10 point defects in crystals that contain aluminium are listed below with their outward shift of the neighbours and defect formation energy. All values were calculated with PET-OMat-S+D3(BJ) in UPET 0.3.1.

| crystal | crystal structure | defect | mean outward shift of neighbours (Å) | defect formation energy (eV) |
|---|---|---|---|---|
| Al4SbAs2P | Pmm2 | P vacancy, cell of 31 atoms | −0.20 | 3.82 |
| Al3As2P | P3m1 | Al vacancy (next to 3 As and 1 P), cell of 23 atoms | −0.13 | 4.12 |
| Al4TeSeS2 | P3m1 | S-on-Te antisite, cell of 72 atoms | −0.12 | −1.78 |
| Al2O3 | R3m | O vacancy (site 2 of 3), cell of 34 atoms | −0.11 | 1.61 |
| Sc4AlN5 | C2/m | Al-on-Sc antisite (site 1 of 2), cell of 30 atoms | −0.07 | 1.97 |
| GaAlAs2 | P-4m2 | Al-on-Ga antisite, cell of 32 atoms | −0.01 | −0.24 |
| Al3Ga2AsP4 | R3m | Ga-on-P antisite (site 3 of 4), cell of 30 atoms | 0.13 | 3.53 |
| AlIn5N6 | P3m1 | In vacancy (site 2 of 5), cell of 35 atoms | 0.14 | 6.34 |
| Al2GaInSb4 | Pm | Sb-on-Ga antisite, cell of 32 atoms | 0.25 | 1.42 |
| AlGaIn2N4 | I-42m | Ga vacancy, cell of 31 atoms | 0.33 | 7.01 |

The highest defect formation energy belongs to the Ga vacancy in AlGaIn2N4, at 7.01 eV. The lowest defect formation energy belongs to the S-on-Te antisite in Al4TeSeS2, at −1.78 eV. No trend links the outward shift of the neighbours to the defect formation energy among the listed crystals. Of the listed crystals, 3 contain nitrogen. Their mean defect formation energy is 5.11 eV, against 1.78 eV for the remainder. Defects are neutral. Energies refer to atoms exchanged with the pure elements.